### Maximum atomic spin moment and maximum gap near the Fermi level, calculated for point defects in crystals that contain oxygen

Calculated values of maximum atomic spin moment and maximum gap near the Fermi level are given for 7 point defects in crystals that contain oxygen. The calculations used WC in Quantum ESPRESSO. Before the calculations, the structures were relaxed using PBE.

```
crystal,crystal structure,defect,max. spin moment of an atom (μB),max. gap near the Fermi level (eV)
SrCaW2O8,I-4,"Ta-doped, cell of 24 atoms",0.16,3.953
LaCr2BO6,R32,"Cr-on-La antisite, cell of 40 atoms",2.12,0.682
ScAlMgO4,R3m,"Al vacancy, cell of 27 atoms",0.42,3.799
MgHfAl2O6,Imm2,"Bi-doped, cell of 40 atoms",0.08,2.828
HfSi3O8,P2,"Si vacancy (site 3 of 3), cell of 23 atoms",0.42,4.366
LiScBi2O7,C2,14.3% N,0.85,2.485
Li2TaSbO6,R-3,"Ta vacancy, cell of 39 atoms",0.50,2.517
```

The maximum atomic spin moment and the maximum gap near the Fermi level broadly run in opposite directions: crystals with a larger maximum atomic spin moment generally have a smaller maximum gap near the Fermi level. Compare the Si vacancy in HfSi3O8 with Bi-doped MgHfAl2O6: the maximum atomic spin moment is 0.42 μB against 0.08 μB, so larger for the Si vacancy in HfSi3O8, while the maximum gap near the Fermi level of the Si vacancy in HfSi3O8 is larger, 4.366 eV against 2.828 eV. The largest maximum gap near the Fermi level belongs to the Si vacancy in HfSi3O8 and the smallest maximum gap near the Fermi level to the Cr-on-La antisite in LaCr2BO6.